# Results for crystals that contain tin: density of states near the Fermi level and mean nearest-neighbour distance

Using tblite with GFN1-xTB, I calculated the density of states near the Fermi level and mean nearest-neighbour distance of 12 crystals that contain tin, as listed below. The mean atomic mass was derived from the formula rather than from the runs.

| crystal | structure | DOS within 0.2 eV of the Fermi level (states/eV per atom) | mean nearest-neighbour distance (Å) | mean atomic mass (u) |
|---|---|---|---|---|
| GeSnC8 | R3m | 0.390 | 1.64 | 28.7 |
| Si6SnC3 | Cm | 0.314 | 1.99 | 32.3 |
| Si4Ge2SnC3 | Imm2 | 0.153 | 2.06 | 41.2 |
| Si5SnC2 | Cm | 0.201 | 2.07 | 35.4 |
| Si4Ge2SnC3 | I-4m2 | 0.100 | 2.08 | 41.2 |
| Si3Ge3SnC | Pm | 0.263 | 2.23 | 54.1 |
| Si2Ge7Sn | R3m | 0.068 | 2.49 | 68.3 |
| SiGe6Sn | R3m | 0.046 | 2.49 | 72.8 |
| SiGe6Sn | Cm | 0.060 | 2.49 | 72.8 |
| Ge7Sn | Cm | 0.024 | 2.50 | 78.4 |
| Ge7Sn | R3m | 0.050 | 2.50 | 78.4 |
| Ge9Sn | R3m | 0.052 | 2.50 | 77.2 |

In terms of density of states near the Fermi level, GeSnC8 was at the top with 0.390 states/eV per atom and Ge7Sn (Cm) at the bottom with 0.024 states/eV per atom. There was a general tendency for a higher mean atomic mass to go with a lower density of states near the Fermi level.

One exception was Si3Ge3SnC: its mean atomic mass was higher than that of Si4Ge2SnC3 (Imm2) (54.1 u against 41.2 u), yet its density of states near the Fermi level was higher (0.263 states/eV per atom against 0.153 states/eV per atom). For the 6 crystals that contain carbon, the density of states near the Fermi level averaged 0.237 states/eV per atom, compared with 0.050 states/eV per atom for the remaining ones.